The table lists 8 crystals of space group P6_3/mmc with their elastic constant C13, elastic constant C33 and density. We calculate all values with PBE in VASP 6.6.1.

| crystal | C13 (GPa) | C33 (GPa) | density (g/cm³) |
|---|---|---|---|
| LiBeBi | 7.2 | 30.96 | 5.9 |
| Na2LiSn | 11.2 | 30.06 | 2.6 |
| C | 14.7 | 1291.52 | 3.5 |
| AlInTe3 | 23.6 | 87.04 | 5.4 |
| GaAgO2 | 68.1 | 381.96 | 7.0 |
| TiAs | 89.7 | 197.47 | 5.8 |
| GaCuO2 | 91.5 | 445.49 | 6.0 |
| TiMoN2 | 153.4 | 740.71 | 7.2 |

The table shows a trend. The elastic constant C13 is usually higher in crystals whose density is higher. An exception is LiBeBi against C. Its density is higher (5.9 g/cm³ against 3.5 g/cm³), yet its elastic constant C13 is lower (7.2 GPa against 14.7 GPa).